## Calculated net spin moment per atom, density of states near the Fermi level, degree of spin polarisation near the Fermi level and volume per atom of crystals that contain cerium

For this screening we calculated the net spin moment per atom, density of states near the Fermi level, degree of spin polarisation near the Fermi level and volume per atom of 13 crystals that contain cerium using PBE as implemented in VASP 6.6.1, and the results are collected in the table.

```
crystal,structure,net moment per atom (μB),DOS within 0.2 eV of the Fermi level (states/eV per atom),degree of spin polarisation (%),volume per atom (Å³)
Ce2Br3Cl3,Pm,0.2,1.51,100,29.1
Ce2SO2,P-3m1,0.4,1.81,98,18.4
NaCeO2,I4_1/amd,0.2,0.79,98,15.9
CeAsS,P4/nmm,0.2,1.79,82,21.9
Ce2CoO4,I4/mmm,0.4,1.14,80,12.8
Ce2Al2SiGe,Imm2,0.3,2.08,78,21.9
Ce2AlCo2As,P4mm,0.4,1.58,72,19.4
CeTiSO2,P4/mmm,0.2,1.32,72,15.1
Ce2AlFeO6,P4/mmm,0.3,1.60,68,10.9
CeZnCu,Imm2,0.2,2.06,59,19.7
Ce2Sb,I4/mmm,0.5,3.78,55,29.4
CeSi,Pnma,0.4,2.90,54,23.3
Ce3Sn,Cu3Au type,0.7,2.97,38,27.6
```

Ce2Sb stands out with the largest volume per atom in the table (29.4 Å³), and Ce2AlFeO6 has the smallest volume per atom (10.9 Å³). Crystals with a higher density of states near the Fermi level mostly have a larger volume per atom as well, though the trend is not strict. Not every crystal fits, though. CeZnCu has a density of states near the Fermi level of 2.06 states/eV per atom against 1.51 states/eV per atom for Ce2Br3Cl3, but its volume per atom, at 19.7 Å³, is smaller than the 29.1 Å³ of Ce2Br3Cl3. Ce2AlFeO6 does not follow the tendency either. Its density of states near the Fermi level of 1.60 states/eV per atom is higher than the 0.79 states/eV per atom of NaCeO2, while its volume per atom of 10.9 Å³ is smaller than that of NaCeO2, which is 15.9 Å³. Take Ce2AlCo2As and Ce2AlFeO6. Their density of states near the Fermi level is almost the same, 1.58 states/eV per atom and 1.60 states/eV per atom, but the volume per atom comes out clearly different, 19.4 Å³ and 10.9 Å³.